**Films with (110) faces: work function and density of states near the Fermi level**

The 8 films with (110) faces in the following table were each treated with LDA in SIESTA, and the table shows the calculated work function and density of states near the Fermi level. Each crystal structure was first relaxed with PBEsol, and the calculations were then performed on the relaxed structures.

```
crystal         crystal structure    film  work function (eV)  DOS within 0.2 eV of the Fermi level (states/eV per atom)
VNi2(110)                    Immm   4.1 Å                 4.8                                                        0.8
TaNbRu2(110)               P4/mmm   8.6 Å                 4.6                                                        1.0
VPtSi(110)           half-Heusler   8.1 Å                 4.5                                                        0.9
Ni3Sn2Bi2(110)               C2/m   3.9 Å                 4.2                                                        0.7
TaC(110)                rock salt  12.6 Å                 4.1                                                        0.4
LiGa2Ir(110)              Heusler   4.3 Å                 3.8                                                        0.4
TaNbC2(110)                P4/mmm  11.1 Å                 3.8                                                        0.3
Li2AgGe(110)              Heusler   8.7 Å                 3.3                                                        0.4
```

The work function and the density of states near the Fermi level broadly move together. A crystal with a larger work function will usually have a higher density of states near the Fermi level, though not always. TaNbC2(110) and Li2AgGe(110) go against this tendency. The work function is larger for TaNbC2(110) (3.8 eV) than for Li2AgGe(110) (3.3 eV), whereas the density of states near the Fermi level of TaNbC2(110), 0.3 states/eV per atom, is lower than that of Li2AgGe(110), 0.4 states/eV per atom. The density of states near the Fermi level ranges from 0.3 states/eV per atom for TaNbC2(110) to 1.0 states/eV per atom for TaNbRu2(110).